### Crystals of space group Pmc2_1 compared by volume per atom, lattice parameter b and lattice parameter c

Here 9 crystals of space group Pmc2_1 are set side by side by their volume per atom, lattice parameter b and lattice parameter c. Every value was computed with rVV10 using VASP 6.6.1.

| crystal | volume per atom (Å³) | b (Å) | c (Å) |
|---|---|---|---|
| GeSnS2 | 24.0 | 4.4363 | 11.12 |
| GeSnSeS | 25.6 | 4.6165 | 11.18 |
| GeSnSe2 | 27.0 | 4.5738 | 11.55 |
| Sn2SeS | 27.6 | 4.5239 | 11.71 |
| ZnSnSeS | 27.5 | 4.5995 | 11.90 |
| SnPbSeS | 28.1 | 4.4003 | 11.92 |
| Sn2TeSe | 31.8 | 4.7370 | 12.21 |
| GeSnTe2 | 32.1 | 4.7518 | 12.27 |
| Pb2TeSe | 33.7 | 4.5543 | 13.00 |

The largest volume per atom in the table belongs to Pb2TeSe, at 33.7 Å³, while GeSnS2 sits at the other end with 24.0 Å³. Broadly speaking, a larger lattice parameter c goes hand in hand with a larger volume per atom in this table. The trend does not always hold. ZnSnSeS has a larger lattice parameter c than Sn2SeS (11.90 Å against 11.71 Å), yet its volume per atom is smaller: 27.5 Å³ compared with 27.6 Å³. Going down the group for one element while the rest stays fixed pushes the volume per atom upwards without interruption: GeSnS2 24.0 Å³, GeSnSe2 27.0 Å³, GeSnTe2 32.1 Å³. Taken as a group, the 3 crystals that contain tellurium reach an average volume per atom of 32.5 Å³, whereas the rest average 26.6 Å³.